The table lists elastic constant C33, density and mean nearest-neighbour distance for 7 crystals of space group P3m1. All values were calculated with r2SCAN in VASP.

```json
[
  {"crystal": "Al2PN", "C33 (GPa)": 278.02, "density (g/cm³)": 2.7, "mean nearest-neighbour distance (Å)": 2.02},
  {"crystal": "AlB2As3", "C33 (GPa)": 272.63, "density (g/cm³)": 4.5, "mean nearest-neighbour distance (Å)": 2.13},
  {"crystal": "GaB2As3", "C33 (GPa)": 271.55, "density (g/cm³)": 5.3, "mean nearest-neighbour distance (Å)": 2.13},
  {"crystal": "AlInAsP", "C33 (GPa)": 153.06, "density (g/cm³)": 4.2, "mean nearest-neighbour distance (Å)": 2.44},
  {"crystal": "Al2GaBiAs2", "C33 (GPa)": 128.80, "density (g/cm³)": 5.2, "mean nearest-neighbour distance (Å)": 2.50},
  {"crystal": "MgSnPbTe3", "C33 (GPa)": 70.31, "density (g/cm³)": 6.5, "mean nearest-neighbour distance (Å)": 3.10},
  {"crystal": "InB2As3", "C33 (GPa)": 50.83, "density (g/cm³)": 5.4, "mean nearest-neighbour distance (Å)": 2.16}
]
```

As a tendency, a higher elastic constant C33 goes with a lower density. The tendency does not hold for AlB2As3 and AlInAsP. AlB2As3 has a higher elastic constant C33 (272.63 GPa vs. 153.06 GPa). Its density is nonetheless higher (4.5 g/cm³ vs. 4.2 g/cm³). The elastic constant C33 decreases steadily along AlB2As3 272.63 GPa, GaB2As3 271.55 GPa, InB2As3 50.83 GPa. Only one element changes, going down its group.